Band gap and mean nearest-neighbour distance of sheets that contain selenium

VASP was used with PBE+D3(BJ) for all entries. The table holds band gap and mean nearest-neighbour distance. It covers 11 sheets that contain selenium.

```
crystal	form	band gap (eV)	mean nearest-neighbour distance (Å)
Ga2SeS	parallel, S over a hollow	1.7	2.410
MoSe2	turned 180°, Se over Mo	1.1	2.529
In8Te2Se5S	2 layers	1.0	2.665
Sn5Se7S3	single layer	0.8	2.659
WTeSe	parallel, Se over a hollow	0.8	2.607
GaSbSe2S	turned 180°, Se over Sb	0.5	2.626
Pt3Se5S	2 layers	0.3	2.478
Cr2SeS2	parallel, S over a deeper S	0.0	2.247
Nb3Se2S4	single layer	0.0	2.497
NbSe2	4 layers	0.0	2.595
HfTeSe	3 layers	0.0	2.734
```

Compare the mean nearest-neighbour distance with the band gap. No clear pattern appears. Compare WTeSe with NbSe2. The mean nearest-neighbour distance is almost equal, 2.607 Å against 2.595 Å. The band gap is not: 0.8 eV against 0.0 eV.